This table holds substitution energy and distance to the site's neighbours of 11 point defects in crystals that contain gallium. Each value is a PBEsol result from VASP 6.6.1.

| crystal | crystal structure | defect | substitution energy (eV) | mean distance to neighbours (Å) |
|---|---|---|---|---|
| AlGa5N6 | P3m1 | C-doped, cell of 48 atoms | 3.62 | 1.9552 |
| ScAlGa2N4 | P-42m | Ge-doped, cell of 32 atoms | 3.55 | 1.8976 |
| AlGaO3 | R-3 | Sn-doped, cell of 40 atoms | 3.23 | 2.1722 |
| GaN | zinc blende | Ge-doped, cell of 32 atoms | 2.03 | 1.9006 |
| Al2GaCo2 | P3m1 | Cu-doped, cell of 30 atoms | 1.54 | 2.3965 |
| GaP | wurtzite | Zn-doped, cell of 36 atoms | 0.89 | 2.3351 |
| AlGaAsP | R3m | In-doped, cell of 28 atoms | 0.76 | 2.5580 |
| Ga3AsP2 | P3m1 | S-doped, cell of 24 atoms | 0.43 | 2.4616 |
| MgGaNi2 | Heusler | In-doped, cell of 32 atoms | 0.39 | 2.5507 |
| GaIn3P4 | Pmm2 | Mg-doped, +1.5% biaxial strain in the (001) plane, cell of 32 atoms | 0.09 | 2.5276 |
| GaInAsP | R3m | Al-doped, cell of 28 atoms | -0.35 | 2.4490 |

Crystals with a larger distance to the site's neighbours mostly have a lower substitution energy. Against the trend, In-doped AlGaAsP has a larger distance to the site's neighbours than Al-doped GaInAsP, 2.5580 Å against 2.4490 Å, and a substitution energy that is higher, 0.76 eV against -0.35 eV. Of all entries, In-doped AlGaAsP shows the largest distance to the site's neighbours (2.5580 Å) and Ge-doped ScAlGa2N4 the smallest (1.8976 Å). Mean distance to the site's neighbours: 1.9178 Å for the 3 crystals that contain nitrogen, 2.4313 Å for the others.

Energies are for neutral defects, with atoms taken from or given to the pure elements.